For 11 crystals that contain oxygen, the band gaps on the k-point mesh were computed at the r2SCAN level in VASP 6.6.1 and are listed here. Structure relaxation had been done in advance, with PBE+U. Gaps under 0.1 eV are given as zero. The mean atomic mass in the table was taken from the formula, not calculated.

| crystal | gap on the k-point mesh (eV) | mean atomic mass (u) |
|---|---|---|
| Fe6NiO8 (P-1) | 0.00 | 35 |
| BaHf2Ni2O8 (R-3) | 0.00 | 57 |
| Co2Ru2O7 (Fd-3m) | 0.00 | 39 |
| Li2Mn3NiO8 (R-3m) | 1.21 | 26 |
| Tl2NiSi2O6 (Fdd2) | 1.88 | 56 |
| Mn2WSO7 (P2_1) | 3.05 | 40 |
| Mn2Ni3O7 (Cmc2_1) | 0.00 | 33 |
| Rb4Fe2NiO6 (C2/m) | 1.44 | 47 |
| DyVO4 (I4_1/amd) | 3.07 | 46 |
| Sr3CoRuO7 (I4mm) | 0.00 | 45 |
| Ni2SO6 (P4_2/mnm) | 0.11 | 27 |

In this table, the band gap on the k-point mesh and the mean atomic mass showed no clear relation to each other.

The calculations did not establish that every crystal here can be made. Several are so far only on paper.